The formation energy and volume per atom of crystals of space group P-42_1m that contain oxygen

In the table below are the formation energy and volume per atom of 7 crystals of space group P-42_1m that contain oxygen. These values were not taken from elsewhere but calculated by us with SevenNet-l3i5 in SevenNet.

| crystal | formation energy (eV/atom) | volume per atom (Å³) |
|---|---|---|
| Sr2CdSi2O7 | -2.687 | 15.4 |
| HfSnO4 | -2.565 | 12.7 |
| HfTiO4 | -3.260 | 11.7 |
| Ta2CuO6 | -2.279 | 11.7 |
| ZrGeO4 | -2.367 | 11.5 |
| HfGeO4 | -2.498 | 11.2 |
| TiGeO4 | -2.278 | 10.2 |

Among these crystals, Sr2CdSi2O7 has the largest volume per atom, at 15.4 Å³, while TiGeO4 has the smallest, at 10.2 Å³. There is a general tendency for the formation energy to be lower where the volume per atom is larger, even if not every crystal follows it. This tendency does not hold everywhere. Ta2CuO6 has a larger volume per atom than HfGeO4 (11.7 Å³ against 11.2 Å³), yet its formation energy of -2.279 eV/atom is higher than the -2.498 eV/atom of HfGeO4.